**Density of states near the Fermi level and change in volume per atom in a set of point defects in crystals that contain chromium**

Using GPAW 26.7.0 with PBEsol, the density of states near the Fermi level and change in volume per atom of 13 point defects in crystals that contain chromium were calculated, and they are listed in the following table.

| crystal | crystal structure | defect | DOS within 0.4 eV of the Fermi level (states/eV per atom) | change in volume (%) |
|---|---|---|---|---|
| CrB4 | Immm | 25% V | 0.2 | 1.51 |
| LaCrGe3 | P6_3/mmc | 25% Sr | 0.4 | 0.66 |
| CrCuSe2 | R3m | 14.3% Co | 0.4 | -0.38 |
| TiCrB4 | P6/mmm | 25% C | 0.5 | -1.18 |
| Cr2Se3 | R-3 | 25% Co | 0.6 | -7.57 |
| Cr3MoB4 | Amm2 | 11.1% W | 0.6 | 2.17 |
| Cr3Si | Pm-3n | 25% Zn | 0.7 | 0.75 |
| Cr | bcc | 12.5% Ti | 0.7 | 4.03 |
| Cr3Ga | Pm-3n | 25% Ge | 0.7 | -0.20 |
| CrAlMo | I4mm | 11.1% Si | 0.8 | -0.91 |
| Cr2Al | I4/mmm | 11.1% Si | 0.8 | -1.09 |
| Nb2CrCo3 | P6_3/mmc | 25% Zn | 1.2 | 0.43 |
| HfCrFe2 | P4/mmm | 12.5% Zr | 1.2 | 0.10 |

The change in volume per atom of Cr with 12.5% Ti, 4.03 %, is the largest value in the table, and that of Cr2Se3 with 25% Co, -7.57 %, is the smallest. The change in volume per atom does not follow the density of states near the Fermi level in any clear way for these crystals.